# Calculated effective electron mass and band gap of crystals that contain germanium

Using VASP at the r2SCAN level, we have calculated the effective electron mass and band gap of 6 crystals that contain germanium. The results are collected in the table below. A note on structures. These were relaxed with PBE before the calculations here. Do not count the mean atomic mass among the results. You can work it out from the formula. Some of these crystals exist only on paper. Calculations like these do not settle whether they can be made.

```
crystal      structure  electron mass (mₑ)  mean atomic mass (u)  band gap (eV)
GeSe2             Fdd2                0.32                    77          1.825
Mg2ZrGeO6           R3                0.81                    31          4.705
Ti3Pt3SiGe2       C222                0.59                   100          1.076
ZrSi2GeO8         P2/m                0.74                    29          1.967
HfGe3O8           Immm                0.27                    44          1.940
Sc2SiGeO7           Cm                2.27                    28          4.939
```

A rough rule holds in this set. A higher mean atomic mass tends to come with a smaller band gap. Treat it as a tendency only. Here is a case that breaks the rule. Mg2ZrGeO6 has a mean atomic mass of 31 u, ZrSi2GeO8 one of 29 u. So the mean atomic mass is higher for Mg2ZrGeO6. Its band gap is 4.705 eV, though, and that is larger than 1.967 eV for ZrSi2GeO8.